For 18 crystals of three elements, the maximum zone-centre phonon frequency without LO shift and formation energy given below were obtained from PET-MAD-S 1.6+D3(BJ) calculations performed in UPET.

| crystal | structure | max. phonon at Γ, no LO shift (cm⁻¹) | formation energy (eV/atom) |
|---|---|---|---|
| SiPbAs2 | R3m | 441.2 | 0.027 |
| Ga7InSb8 | P3m1 | 228.3 | -0.192 |
| HgPbSe2 | P3m1 | 172.0 | -0.321 |
| MoTeSe | Pmn2_1 | 304.6 | -0.450 |
| BiTeI | P6_3mc | 157.0 | -0.552 |
| MoSnS4 | P-6m2 | 411.8 | -0.590 |
| BiSbI6 | P312 | 154.1 | -0.722 |
| WSeS | P6_3mc | 414.7 | -0.813 |
| CdHgBr4 | P-4m2 | 190.7 | -0.929 |
| SnPb3I8 | P2/m | 126.5 | -0.943 |
| V3Al3N8 | R-3m | 845.6 | -1.039 |
| ZrPtGe | half-Heusler | 210.2 | -1.096 |
| ScGaN2 | R-3m | 682.0 | -1.281 |
| NaLiSe | P4/nmm | 376.8 | -1.355 |
| Sc4AlN5 | C2/m | 678.0 | -2.105 |
| Ba3Y2S6 | I4/mmm | 379.4 | -2.480 |
| Ba3CaBr8 | Pm-3m | 146.7 | -2.677 |
| ScNbF8 | Amm2 | 720.5 | -3.649 |

In this set, formation energy and maximum zone-centre phonon frequency without LO shift do not appear to be related in any clear way.